For 10 crystals of four elements, formation energy and volume per atom were computed with r2SCAN, using the unnamed plane-wave code, and are collected below. Unlike the other columns, the mean atomic mass was not obtained from the calculations. It follows from the formula.

| crystal | formation energy (eV/atom) | volume per atom (Å³) | mean atomic mass (u) |
|---|---|---|---|
| Cd5Te2SeS2 (R3m) | -0.6674 | 29.8 | 96.0 |
| CdGeBiP (R3m) | 0.0963 | 25.6 | 106.2 |
| AlIn4Sb3N2 (R3m) | 0.1591 | 25.4 | 88.0 |
| In3Ag3TeSe5 (Cm) | -0.4274 | 23.4 | 99.2 |
| La4C4SO3 (Cm) | -1.8756 | 19.2 | 57.0 |
| AlIn3P2N2 (Cm) | -0.2033 | 19.0 | 57.7 |
| InB3Sb2P2 (R3m) | 0.1497 | 18.2 | 56.6 |
| Co3NiCu8Ag4 (P3m1) | 0.2139 | 13.0 | 73.5 |
| Sr2TiSnO6 (I4/m) | -2.9637 | 12.6 | 43.8 |
| Li4SeSO8 (P-1) | -1.8028 | 12.2 | 19.1 |

The largest volume per atom in the table belongs to Cd5Te2SeS2 (29.8 Å³), the smallest volume per atom to Li4SeSO8 (12.2 Å³). Set side by side, mean atomic mass and volume per atom mostly move in the same direction, a higher mean atomic mass going with a larger volume per atom. Not every pair follows the tendency. The mean atomic mass of Co3NiCu8Ag4 is higher than that of La4C4SO3 (73.5 u versus 57.0 u), while its volume per atom of 13.0 Å³ is smaller than the 19.2 Å³ of La4C4SO3.